# Shortest interatomic distances for a set of crystals of two elements

We calculate the shortest interatomic distances of 15 crystals of two elements. We use r2SCAN and run the calculations in the unnamed code. The table below shows the results. The column of mean atomic mass needs no calculation. The formula determines it.

| crystal | mean atomic mass (u) | shortest distance (Å) |
|---|---|---|
| NaAu2 (cubic Laves) | 139.0 | 2.78 |
| CuAu (P4/mmm) | 130.3 | 2.69 |
| FeI3 (ReO3 type) | 109.1 | 2.78 |
| ZrGe (Pnma) | 81.9 | 2.65 |
| HfO2 (P2_1/c) | 70.2 | 2.04 |
| HfO2 (P4_2/nmc) | 70.2 | 2.06 |
| ZnCu (CsCl type) | 64.5 | 2.53 |
| CrGe (rock salt) | 62.3 | 2.52 |
| Co2Si (Pnma) | 48.7 | 2.27 |
| Ni2Si (Pnma) | 48.5 | 2.29 |
| SrF2 (fluorite) | 41.9 | 2.51 |
| ScCl3 (ReO3 type) | 37.8 | 2.48 |
| TiO (NiAs type) | 31.9 | 2.15 |
| SiO2 (P4_12_12) | 20.0 | 1.61 |
| LiF (zinc blende) | 13.0 | 1.86 |

Crystals with a larger shortest interatomic distance mostly have a higher mean atomic mass as well. An exception is SrF2 against HfO2 (P2_1/c): SrF2 has the larger shortest interatomic distance of the two (2.51 Å against 2.04 Å), yet its mean atomic mass of 41.9 u is lower than that of HfO2 (P2_1/c) (70.2 u). The mean shortest interatomic distance is 1.97 Å for the 4 crystals that contain oxygen and 2.49 Å for all others.